# Sheets that contain sulfur: band gap and electron affinity

We calculated the band gap and electron affinity of 19 sheets that contain sulfur with HSE03, using VASP, and the results are listed below. All structures used here were first relaxed with PBEsol.

| crystal | band gap (eV) | electron affinity (eV) |
|---|---|---|
| ZrSnS4 | 0.92 | 6.10 |
| GeSnSe3S | 0.74 | 5.52 |
| GeSnS4 | 1.62 | 5.32 |
| Zr3Se2S4 | 1.40 | 5.08 |
| ZrHf2S6 | 1.74 | 5.05 |
| ZrHf2SeS5 | 1.59 | 5.02 |
| Zr2TeSeS2 | 0.64 | 5.00 |
| Zr2Hf4Se11S | 0.96 | 4.97 |
| Sc2SeS2 | 2.02 | 4.85 |
| Sn3Se3S2O | 1.79 | 4.78 |
| ZrHfS6 | 1.73 | 4.66 |
| ZrS3 | 1.76 | 4.65 |
| Sb4Se5S | 1.44 | 4.57 |
| CrPS4 | 1.93 | 4.52 |
| Sn3Se2S2O2 | 2.29 | 4.45 |
| PtS2 | 2.44 | 4.39 |
| Sn3S2O4 | 3.78 | 4.37 |
| MoS2 | 2.14 | 4.06 |
| WS2 | 2.29 | 3.68 |

The largest electron affinity in the table belongs to ZrSnS4 (6.10 eV). The smallest electron affinity belongs to WS2 (3.68 eV). Crystals with a larger band gap tend to have a smaller electron affinity, though not in every case.

The tendency does not hold for GeSnS4 and Zr2TeSeS2. The band gap of GeSnS4 is 1.62 eV and that of Zr2TeSeS2 is 0.64 eV, but the electron affinity of GeSnS4 (5.32 eV) is larger than that of Zr2TeSeS2 (5.00 eV). ZrHf2S6 is also an exception when compared with Sb4Se5S. Its band gap is larger, 1.74 eV compared with 1.44 eV, while its electron affinity is larger, 5.05 eV compared with 4.57 eV. Taking only the 8 crystals that contain zirconium, the mean electron affinity comes to 5.07 eV. The rest of the table gives 4.59 eV.